Crystals of space group Amm2 that contain phosphorus: maximum zone-centre phonon frequency without LO shift, Young's modulus and bulk modulus

The table below lists the maximum zone-centre phonon frequency without LO shift, Young's modulus and bulk modulus of 7 crystals of space group Amm2 that contain phosphorus, all calculated with PET-OMat-S in UPET.

```
crystal     max. phonon at Γ, no LO shift (cm⁻¹)  Young's modulus (GPa)  bulk modulus (GPa)
Al3BSbAs2P                                   545                 116.22                74.2
Mn2CrNi3P3                                   395                 199.42               142.2
Al4SbAsP2                                    400                  93.98                67.1
In4SbAs2P                                    271                  60.07                45.7
Al4SbAs2P                                    380                  89.46                63.3
Ga4SbAs2P                                    315                  89.01                56.8
TaNb2WP4                                     411                 316.34               196.6
```

- Looking down the maximum zone-centre phonon frequency without LO shift column, the largest value belongs to Al3BSbAs2P (545 cm⁻¹) and the smallest to In4SbAs2P (271 cm⁻¹).
- On the whole, crystals with a higher Young's modulus also have a higher maximum zone-centre phonon frequency without LO shift, though not every pair follows this.
- Mn2CrNi3P3 goes against this: its Young's modulus is higher than that of Al3BSbAs2P (199.42 GPa against 116.22 GPa), yet its maximum zone-centre phonon frequency without LO shift is lower (395 cm⁻¹ against 545 cm⁻¹).